Calculated Fermi velocities of crystals of space group P4/mmm

We consider here 8 crystals of space group P4/mmm, whose Fermi velocities were computed with PBEsol in Elk 10.4.9 and are listed in the table that follows. The crystal structures had previously been relaxed with LDA. The mean atomic mass is not a result of the calculations but follows directly from the chemical formula.

| crystal | mean Fermi velocity (×10⁵ m/s) | mean atomic mass (u) |
|---|---|---|
| Ta3Mo | 5.57 | 159.7 |
| Ga2PtRu | 7.56 | 108.9 |
| Ga2NiRu | 5.50 | 74.8 |
| HfTiN2 | 7.88 | 63.6 |
| TiInN2 | 4.55 | 47.7 |
| TiMoN2 | 5.77 | 43.0 |
| ZrTiN2 | 7.68 | 41.8 |
| ScTiN2 | 6.78 | 30.2 |

Within this table, the Fermi velocity and the mean atomic mass show no clear relation to one another. Ga2PtRu and ZrTiN2 have almost the same Fermi velocity (7.56 ×10⁵ m/s and 7.68 ×10⁵ m/s), but clearly different mean atomic masses: 108.9 u and 41.8 u. No crystal in the table exceeds HfTiN2 in Fermi velocity (7.88 ×10⁵ m/s), and none falls below TiInN2 (4.55 ×10⁵ m/s).